We calculated the work function, density of states near the Fermi level and surface energy of 12 films that contain arsenic with PBE, using VASP, and collected the results in the table below.

| crystal | crystal structure | film | work function (eV) | DOS within 0.2 eV of the Fermi level (states/eV per atom) | surface energy (J/m²) |
|---|---|---|---|---|---|
| TiSnAs2Te2(100) | Imm2 | 5.5 Å | 4.669 | 0.585 | 0.279 |
| Ni2AsPS2(001) | P2_1 | 5.6 Å | 4.825 | 0.786 | 0.472 |
| NaSn2As2(11-20) | R-3m | 8.1 Å | 4.443 | 0.605 | 0.549 |
| BaNiCuAs2(100) | I-4m2 | 4.2 Å | 4.415 | 0.596 | 0.586 |
| Ga3AsN2(100) | I-4m2 | 7.0 Å | 4.021 | 0.094 | 0.668 |
| SrPd2As2(100) | P4/nmm | 9.0 Å | 3.949 | 0.544 | 0.697 |
| KFe2As2(101) | I4/mmm | 3.6 Å | 4.250 | 0.646 | 0.792 |
| PtAs2(11-20) | CdI2 type | 5.4 Å | 4.760 | 0.500 | 0.803 |
| SrCo2As2(101) | I4/mmm | 3.7 Å | 4.400 | 1.495 | 0.966 |
| RbRuMoAs2(100) | I-4m2 | 7.8 Å | 3.768 | 1.026 | 1.071 |
| TiAlAs(010) | Fdd2 | 4.4 Å | 3.932 | 0.756 | 1.335 |
| NbMoAs2(010) | P2_1/m | 5.2 Å | 4.416 | 0.532 | 1.523 |

The calculations placed SrCo2As2(101) at the top of the range in density of states near the Fermi level, with 1.495 states/eV per atom, and Ga3AsN2(100) at the bottom, with 0.094 states/eV per atom. Within this set of crystals, the work function showed no clear dependence on the density of states near the Fermi level.